**On the ionisation energy and electron affinity of single layers**

Using PySCF with PBE+D3(BJ), the ionisation energy and electron affinity were computed for 11 single layers. The table below summarises the results. Prior to these calculations, PBEsol had been used to relax the crystal structures.

```
crystal,ionisation energy (eV),electron affinity (eV)
CdI2,6.30,3.69
SbAsTeSe2,5.31,4.80
AlBAs2,5.00,3.60
CdCl2,8.03,3.93
CdBr2,7.32,3.80
AlBSb2,4.76,4.10
GeSnSe4,5.86,5.57
As2S3,5.58,3.43
GeSnSe3S,6.02,5.71
GeSnS4,6.75,5.71
AlBP2,5.33,3.64
```

No crystal in the table exceeded CdCl2 in ionisation energy (8.03 eV), and none fell below AlBSb2 (4.76 eV). The values did not reveal any clear connection between the ionisation energy and the electron affinity. With almost the same ionisation energy (5.31 eV against 5.33 eV), SbAsTeSe2 and AlBP2 still differed markedly in electron affinity (4.80 eV against 3.64 eV). The 3 crystals that contain cadmium had a mean ionisation energy of 7.22 eV, compared with 5.58 eV for the others.